The table below lists the substitution energy and distance to the site's neighbours of 15 arsenic-doped crystals, all calculated with PBE in the unnamed plane-wave code.

```
crystal,crystal structure,defect,substitution energy (eV),mean distance to neighbours (Å)
HfTiSbP,P6_3mc,"As-doped, cell of 32 atoms",0.8,2.6051
TaSn2Se3S3,–,"As-doped, sheet, cell of 27 atoms",1.5,2.6433
Si5Sn,P3m1,"As-doped, cell of 24 atoms",0.3,2.5699
PbSe,rock salt,"As-doped, cell of 32 atoms",1.7,3.0367
Si5Ge3,P-43m,"As-doped, cell of 64 atoms",0.5,2.4555
Co2NiSi6,P-3m1,"As-doped, cell of 36 atoms",1.0,2.3516
VSi2,P6_422,"As-doped, cell of 27 atoms",0.7,2.6152
Zn2Cd2Te3Se,R3m,"As-doped, cell of 32 atoms",1.7,2.6034
Mg2Zn3O5,R3m,"As-doped, cell of 40 atoms",5.0,2.3182
NiGe,Pnma,"As-doped, cell of 32 atoms",0.1,2.4254
NiPdSiGe,Pmn2_1,"As-doped, cell of 32 atoms",0.6,2.6138
Mg4TeSe3,R3m,"As-doped, −3% biaxial strain in the (0001) plane, cell of 32 atoms",2.6,2.5559
Ni3Pd2Pt3Si4,Pm,"As-doped, cell of 24 atoms",1.3,2.4978
LaBiI2O2,–,"As-doped, sheet, cell of 24 atoms",0.8,2.3519
AuGe2SbTe5,P3m1,"As-doped, cell of 36 atoms",0.4,2.7934
```

As-doped Mg2Zn3O5 came out with the highest substitution energy (5.0 eV), while As-doped NiGe had the lowest substitution energy (0.1 eV). In this table, knowing the distance to the site's neighbours of a crystal said little about its substitution energy. Averaged over the 4 crystals that contain germanium, the substitution energy was 0.4 eV, against 1.6 eV for the rest. The substitution energy of As-doped Si5Sn (0.3 eV) differed clearly from that of As-doped Mg4TeSe3 (2.6 eV), even though their distance to the site's neighbours was nearly equal (2.5699 Å and 2.5559 Å). Each defect was neutral, and its energy referred to exchange of atoms with the pure elements.